The formation energy and density of states near the Fermi level shown here for 10 crystals of four elements were not measured but calculated, with PBE+D3(BJ) as implemented in GPAW 26.7.0.

```
crystal,structure,formation energy (eV/atom),DOS within 0.2 eV of the Fermi level (states/eV per atom)
VSn2Se4S2,Cm,-0.47,0.495
ScVSe2S2,P3m1,-0.99,0.367
VMo2Se3S3,P3m1,-0.85,0.201
Sc2Bi2As3Br3,C2/m,-0.91,0.152
TaMoSb2Cl2,P-6m2,-0.35,0.598
NbPtTe2Se2,Pm,-0.41,0.570
TaNbH2Se6,R3,-0.32,0.301
VAlTe2Se2,Pm,-0.45,0.518
Na2Ga2TeSe3,P3m1,-0.61,0.201
Hf3Te2Se2S2,C2/m,-1.26,0.150
```

The highest density of states near the Fermi level in the table was found for TaMoSb2Cl2 (0.598 states/eV per atom), the lowest for Hf3Te2Se2S2 (0.150 states/eV per atom). In most cases, a higher density of states near the Fermi level was accompanied by a higher formation energy.

A comparison of VAlTe2Se2 and TaNbH2Se6 gave a contrary result: VAlTe2Se2 had a higher density of states near the Fermi level (0.518 states/eV per atom, against 0.301 states/eV per atom for TaNbH2Se6), but its formation energy was lower (−0.45 eV/atom, against −0.32 eV/atom). A further exception was ScVSe2S2, which had a higher density of states near the Fermi level than Na2Ga2TeSe3 (0.367 states/eV per atom against 0.201 states/eV per atom), yet its formation energy of −0.99 eV/atom was lower than that of Na2Ga2TeSe3, at −0.61 eV/atom.